# Computed volume per atom and net spin moment per atom of selected crystals of space group R-3m

For each of 15 crystals of space group R-3m, the table lists the volume per atom and net spin moment per atom. These are computed values, obtained with PBEsol as implemented in the unnamed code.

```
crystal,volume per atom (Å³),net moment per atom (μB)
LiDy4Cd2Re,23.49,2.4
FeCuSe2,15.83,0.7
Th2Co17,12.36,1.2
NaRuO2,10.56,0.2
Co3IrW2,12.56,0.4
In2Co3Te2,18.19,0.3
MnFe2Ni12Pt,10.95,1.0
CoPd6Pt,14.36,0.4
Fe2Ni2Ir,11.64,1.2
Co2Ni2Cu,10.57,0.9
Mg6CuO7,9.35,0.1
Ni3Pd4,12.99,0.5
AlFe2Sn,13.03,0.1
KCrS2,19.62,0.8
CoNiW4,15.46,0.2
```

The volume per atom does not follow the net spin moment per atom in any clear way here.